For 11 point defects in crystals that contain cadmium, the density of states near the Fermi level and defect formation energy were calculated with PBEsol in GPAW. The results are given below.

| crystal | crystal structure | defect | DOS within 0.4 eV of the Fermi level (states/eV per atom) | defect formation energy (eV) |
|---|---|---|---|---|
| Cd2SeS | R-3m | Cd interstitial, cell of 29 atoms | 0.1 | 1.512 |
| CdAu | R-3m | Cd-on-Au antisite, cell of 32 atoms | 0.3 | 0.329 |
| Zr5CdPb3 | P6_3/mcm | Cd-on-Pb antisite, cell of 36 atoms | 0.8 | 0.978 |
| CdSnTe2 | R-3m | Sn interstitial, cell of 29 atoms | 0.3 | 1.637 |
| Cd2AsBr | P3m1 | As-on-Cd antisite (4-fold site), cell of 36 atoms | 0.2 | 0.744 |
| SrCd | CsCl type | N interstitial, cell of 33 atoms | 0.7 | −0.290 |
| CdPbTe2 | R-3m | Pb-on-Te antisite, cell of 28 atoms | 0.3 | 1.510 |
| CaCd3O4 | P4/mmm | Cd vacancy (site 2 of 2), cell of 31 atoms | 0.4 | 4.146 |
| In2CdSnO4 | Pmm2 | Sn-on-Cd antisite, cell of 32 atoms | 0.2 | −0.008 |
| Na2CdPb | F-43m | Pb-on-Cd antisite, cell of 32 atoms | 0.3 | 0.322 |
| CdSnSb2 | R3m | Cd-on-Sb antisite (next to 3 Cd and 1 Sn), cell of 28 atoms | 0.2 | 0.936 |

The largest and smallest values of defect formation energy are found for the Cd vacancy in CaCd3O4 (4.146 eV) and the N interstitial in SrCd (−0.290 eV) respectively. No consistent trend links the defect formation energy to the density of states near the Fermi level across these crystals. Only neutral defects are considered, and atoms are exchanged with the pure elements in the energies given.